The table below lists the mean nearest-neighbour distance, formation energy, maximum zone-centre phonon frequency without LO shift and minimum optical phonon frequency of 7 crystals that contain nitrogen, as calculated with WC in SIESTA.

```
crystal  structure  mean nearest-neighbour distance (Å)  formation energy (eV/atom)  max. phonon at Γ, no LO shift (cm⁻¹)  min. optical phonon at Γ (cm⁻¹)
Cd3BN3      P4/mmm                                 1.90                        0.01                                1668.5                               52
SrLi4N2   I4_1/amd                                 2.08                       -0.65                                 748.2                               72
TiTaCN      P4/mmm                                 2.17                       -1.40                                 626.9                              218
TiNbCN      P4/mmm                                 2.17                       -1.36                                 615.4                              236
YInN2          R3m                                 2.20                       -0.94                                 554.3                               81
LuSc2N3       Immm                                 2.25                       -2.28                                 563.0                              173
In2PN        P-4m2                                 2.31                       -0.02                                 425.8                               80
```

Of the crystals in the table, Cd3BN3 has the highest formation energy, at 0.01 eV/atom, and LuSc2N3 the lowest formation energy, at -2.28 eV/atom. As a broad tendency, the crystals with a higher minimum optical phonon frequency are the ones with a lower formation energy, though not in every case. The comparison between TiNbCN and LuSc2N3 departs from this pattern, since TiNbCN has the higher minimum optical phonon frequency, 236 cm⁻¹ against 173 cm⁻¹, while its formation energy is higher, -1.36 eV/atom against -2.28 eV/atom. The comparison of YInN2 with In2PN shows that nearly equal minimum optical phonon frequency (81 cm⁻¹ against 80 cm⁻¹) can come with a clearly different formation energy (-0.94 eV/atom against -0.02 eV/atom).